Crystals that contain cobalt: density, volume per atom and formation energy

For 15 crystals that contain cobalt, the table gives the density, volume per atom and formation energy as calculated with PBEsol in GPAW.

| crystal | density (g/cm³) | volume per atom (Å³) | formation energy (eV/atom) |
|---|---|---|---|
| TiAl8Co4 (I4/mmm) | 4.791 | 13.316 | -0.465 |
| Co3Ir (P-6m2) | 13.129 | 11.668 | 0.072 |
| LaCoO3 (R-3c) | 7.511 | 10.869 | -2.307 |
| Fe5Co3 (Im-3m) | 8.495 | 11.142 | -0.037 |
| Co3Pd2MoSi3 (Amm2) | 8.523 | 12.336 | -0.501 |
| Ti2Ta2NbCo5 (P4/mmm) | 10.605 | 13.234 | -0.236 |
| Co2Ge (P6_3/mmc) | 9.437 | 11.173 | -0.151 |
| Co3Pb2S2 (R-3m) | 9.657 | 16.098 | -0.275 |
| Al2CoNi (P4/mmm) | 6.148 | 11.587 | -0.627 |
| NbCoSn (half-Heusler) | 8.790 | 17.037 | -0.398 |
| CoAgAu2Sn4 (P2/m) | 10.418 | 20.632 | -0.131 |
| CoNiSn2 (P4/mmm) | 9.729 | 15.150 | 0.021 |
| TiCo6SiGe5 (P6mm) | 8.184 | 12.372 | -0.398 |
| CoSnO3 (R-3) | 6.684 | 11.211 | -1.208 |
| HfCoSb (half-Heusler) | 10.046 | 19.790 | 0.229 |

- At the top of the range for formation energy stands HfCoSb with 0.229 eV/atom. At the bottom stands LaCoO3 with -2.307 eV/atom.
- In most cases, a higher density goes together with a higher formation energy.
- Compare Co3Pb2S2 with Fe5Co3: Co3Pb2S2 has the higher density, 9.657 g/cm³ against 8.495 g/cm³, while its formation energy of -0.275 eV/atom is lower than the -0.037 eV/atom of Fe5Co3.
- LaCoO3 and TiAl8Co4 likewise go against it. With 7.511 g/cm³, LaCoO3 has a higher density than TiAl8Co4 with 4.791 g/cm³, yet the formation energy of LaCoO3 (-2.307 eV/atom) is lower than that of TiAl8Co4 (-0.465 eV/atom).